Calculated Fermi velocity and density of states near the Fermi level of crystals that contain lead

We calculated the Fermi velocity and density of states near the Fermi level of 7 crystals that contain lead with PW91 in FLEUR and give the results in the table. These values rest on structures relaxed earlier with PBE. The mean atomic mass needs no calculation of the crystal. It is fixed by the chemical formula.

```
crystal   structure  mean Fermi velocity (×10⁵ m/s)  mean atomic mass (u)  DOS within 0.2 eV of the Fermi level (states/eV per atom)
Zn2PbBi          Pm                           9.374                   137                                                       0.41
SnPb           R-3m                          12.615                   163                                                       0.54
GeSnPb2        P3m1                           3.924                   151                                                       0.31
Pt3Pb    Cu3Au type                           2.929                   198                                                       0.28
GeSnPbC        P3m1                           6.083                   103                                                       0.55
SrPb           Cmcm                           4.937                   147                                                       0.44
SiPb          I-4m2                          11.587                   118                                                       0.49
```

The Fermi velocity and the density of states near the Fermi level tend to go together. A higher Fermi velocity usually comes with a higher density of states near the Fermi level. SiPb and GeSnPbC go the other way. Although the Fermi velocity of SiPb is higher (11.587 ×10⁵ m/s versus 6.083 ×10⁵ m/s), its density of states near the Fermi level of 0.49 states/eV per atom is lower than the 0.55 states/eV per atom found for GeSnPbC. Of the crystals in the table, GeSnPbC has the highest density of states near the Fermi level, 0.55 states/eV per atom, and Pt3Pb the lowest, 0.28 states/eV per atom.